# Table of ionisation energy and mean nearest-neighbour distance: films with (110) faces

This memo covers 6 films with (110) faces. Their ionisation energy and mean nearest-neighbour distance were calculated with VASP 6.6.1 using PBE+D3(BJ), and the results are tabulated below.

<table>
<tr><th>crystal</th><th>crystal structure</th><th>film</th><th>ionisation energy (eV)</th><th>mean nearest-neighbour distance (Å)</th></tr>
<tr><td>AlSb(110)</td><td>zinc blende</td><td>19.5 Å</td><td>4.8</td><td>2.661</td></tr>
<tr><td>ZnS(110)</td><td>zinc blende</td><td>7.6 Å</td><td>6.0</td><td>2.283</td></tr>
<tr><td>LiCl(110)</td><td>rock salt</td><td>14.3 Å</td><td>6.7</td><td>2.436</td></tr>
<tr><td>AlN(110)</td><td>rock salt</td><td>7.2 Å</td><td>4.4</td><td>1.957</td></tr>
<tr><td>GaAs(110)</td><td>zinc blende</td><td>6.0 Å</td><td>4.9</td><td>2.460</td></tr>
<tr><td>ZnTe(110)</td><td>zinc blende</td><td>10.9 Å</td><td>5.1</td><td>2.610</td></tr>
</table>

The highest ionisation energy belongs to LiCl(110) (6.7 eV) and the lowest to AlN(110) (4.4 eV). For this set of crystals, knowing the ionisation energy gives little guide to the mean nearest-neighbour distance.